# Calculated electron affinity, minimum direct gap and ionisation energy of single layers

This table holds 7 single layers. For each one it gives the electron affinity, minimum direct gap and ionisation energy, as calculated with HSEsol in the unnamed code. The crystal structures were relaxed beforehand with PBEsol.

```
crystal,electron affinity (eV),minimum direct gap (eV),ionisation energy (eV)
AlBr3,2.595,5.32,7.845
IrBr3,3.492,3.19,6.678
WMoTe4,3.539,1.61,5.149
Y2Sb4Te9,4.070,1.45,5.510
Sc2Sb4Te9,4.083,1.28,5.250
Bi2Sb4Te9,4.230,1.31,5.351
In2Sb4Te9,4.771,0.40,5.152
```

Of all crystals here, In2Sb4Te9 has the largest electron affinity. Its value is 4.771 eV. The smallest electron affinity belongs to AlBr3, with 2.595 eV. The table shows a trend. When the minimum direct gap is larger, the electron affinity is mostly smaller. Among the departures from this tendency is Bi2Sb4Te9. Its minimum direct gap of 1.31 eV exceeds the 1.28 eV of Sc2Sb4Te9, whereas its electron affinity (4.230 eV) is larger than the 4.083 eV found for Sc2Sb4Te9. Group the crystals that contain antimony. There are 4 of them, with a mean electron affinity of 4.288 eV. The others average 3.209 eV.